This table holds density of states near the Fermi level and defect formation energy for 6 point defects in crystals that contain gallium, all calculated in CP2K at the LDA level.

\begin{tabular}{lrrrr}
\hline
crystal & crystal structure & defect & DOS within 0.4 eV of the Fermi level (states/eV per atom) & defect formation energy (eV) \\
\hline
Al3Ga3PN5 & P3m1 & Ga vacancy (site 1 of 3), cell of 35 atoms & 0.2 & 4.30 \\
GaIn2Sb3 & P3m1 & In vacancy (site 1 of 2), cell of 23 atoms & 0.4 & 2.17 \\
GaGe3BiTe6 & R3m & Te vacancy (site 2 of 6), cell of 32 atoms & 0.3 & 1.15 \\
GaGe2SbTe5 & P3m1 & Te vacancy (next to 3 Ga), cell of 35 atoms & 0.3 & 1.08 \\
Al3Ga2 & Immm & Al-on-Ga antisite, cell of 35 atoms & 0.4 & 0.02 \\
YTi2Ga4 & I4/mmm & H interstitial, cell of 29 atoms & 0.7 & -0.61 \\
\hline
\end{tabular}

The table shows defect formation energy falling as density of states near the Fermi level rises. Crystals with a higher density of states near the Fermi level mostly have a lower defect formation energy. Compare the In vacancy in GaIn2Sb3 and the Te vacancy in GaGe2SbTe5: density of states near the Fermi level is 0.4 states/eV per atom and 0.3 states/eV per atom, defect formation energy is 2.17 eV and 1.08 eV. So the In vacancy in GaIn2Sb3 has the higher density of states near the Fermi level but the higher defect formation energy. Density of states near the Fermi level ranges from 0.2 states/eV per atom for the Ga vacancy in Al3Ga3PN5 to 0.7 states/eV per atom for the H interstitial in YTi2Ga4.